Listed are 15 crystals that contain antimony with their maximum zone-centre phonon frequency without LO shift, elastic constant C11 and shear modulus, as calculated with LDA in SIESTA.

```
crystal        structure  max. phonon at Γ, no LO shift (cm⁻¹)  C11 (GPa)  shear modulus (GPa)
InBSbN               R3m                                 923.4     185.52                50.18
InSb2BrO4         P4/mmm                                 560.6     191.60                46.84
Ca4SbPO             I4mm                                 427.5     134.20                41.48
Al2SbAs              R3m                                 364.6     116.15                35.08
Al2SbAs            P-4m2                                 364.1     118.42                35.13
Al2GaSb2As          P3m1                                 341.1     112.54                34.25
InAlSb2             P3m1                                 313.5      92.51                26.68
VFeSb       half-Heusler                                 295.4     345.88                76.11
VGe2Sb               R3m                                 264.4     106.51                29.60
Mg3Sb2             P-3m1                                 250.5      83.21                20.60
Ga2InSb3            P3m1                                 217.4      87.48                25.80
Na3Sb           P6_3/mmc                                 207.4      49.71                14.49
BiSbTeSe2            R3m                                 185.6      96.93                28.75
Sb2Te2Se             R3m                                 180.4      96.05                30.06
SnSb           rock salt                                  86.6     148.08                30.57
```

Where the shear modulus is higher, the maximum zone-centre phonon frequency without LO shift is mostly higher as well. The trend does not hold for SnSb and Mg3Sb2. With 30.57 GPa against 20.60 GPa, the shear modulus of SnSb is higher, while its maximum zone-centre phonon frequency without LO shift, 86.6 cm⁻¹ against 250.5 cm⁻¹, is lower. The maximum zone-centre phonon frequency without LO shift is highest for InBSbN, at 923.4 cm⁻¹, and lowest for SnSb, at 86.6 cm⁻¹.